Calculated density of states near the Fermi level and Fermi velocity for crystals of space group P4/mmm

Using MS2 in VASP, the density of states near the Fermi level and Fermi velocity were calculated for 8 crystals of space group P4/mmm, and the results are tabulated below. The geometries used were relaxed with PBE in advance. The mean atomic mass is not a calculated result but follows from the formula.

```json
[
  {"crystal": "RuW", "DOS within 0.2 eV of the Fermi level (states/eV per atom)": 0.976, "mean Fermi velocity (×10⁵ m/s)": 6.005, "mean atomic mass (u)": 142.45},
  {"crystal": "NbRu", "DOS within 0.2 eV of the Fermi level (states/eV per atom)": 1.170, "mean Fermi velocity (×10⁵ m/s)": 4.600, "mean atomic mass (u)": 96.99},
  {"crystal": "GaInBi2", "DOS within 0.2 eV of the Fermi level (states/eV per atom)": 0.546, "mean Fermi velocity (×10⁵ m/s)": 9.486, "mean atomic mass (u)": 150.63},
  {"crystal": "TaRu", "DOS within 0.2 eV of the Fermi level (states/eV per atom)": 0.993, "mean Fermi velocity (×10⁵ m/s)": 4.910, "mean atomic mass (u)": 141.01},
  {"crystal": "Al2CoPt", "DOS within 0.2 eV of the Fermi level (states/eV per atom)": 0.286, "mean Fermi velocity (×10⁵ m/s)": 7.111, "mean atomic mass (u)": 76.99},
  {"crystal": "Zr2SeN", "DOS within 0.2 eV of the Fermi level (states/eV per atom)": 0.589, "mean Fermi velocity (×10⁵ m/s)": 7.190, "mean atomic mass (u)": 68.86},
  {"crystal": "Zr2TeN", "DOS within 0.2 eV of the Fermi level (states/eV per atom)": 0.749, "mean Fermi velocity (×10⁵ m/s)": 5.795, "mean atomic mass (u)": 81.01},
  {"crystal": "Zr2SN", "DOS within 0.2 eV of the Fermi level (states/eV per atom)": 0.523, "mean Fermi velocity (×10⁵ m/s)": 7.961, "mean atomic mass (u)": 57.13}
]
```

- The Fermi velocity of GaInBi2 is the highest in the table, at 9.486 ×10⁵ m/s, and that of NbRu the lowest, at 4.600 ×10⁵ m/s.
- The density of states near the Fermi level and the Fermi velocity broadly run in opposite directions: crystals with a higher density of states near the Fermi level generally have a lower Fermi velocity.
- GaInBi2 and Al2CoPt run against this: GaInBi2 has the higher density of states near the Fermi level (0.546 states/eV per atom against 0.286 states/eV per atom), yet its Fermi velocity is higher, 9.486 ×10⁵ m/s against 7.111 ×10⁵ m/s.
- Averaged over the 3 crystals that contain ruthenium, the Fermi velocity is 5.172 ×10⁵ m/s. The remaining crystals average 7.509 ×10⁵ m/s.
- The Fermi velocity drops steadily down the group: Zr2SN 7.961 ×10⁵ m/s, Zr2SeN 7.190 ×10⁵ m/s, Zr2TeN 5.795 ×10⁵ m/s.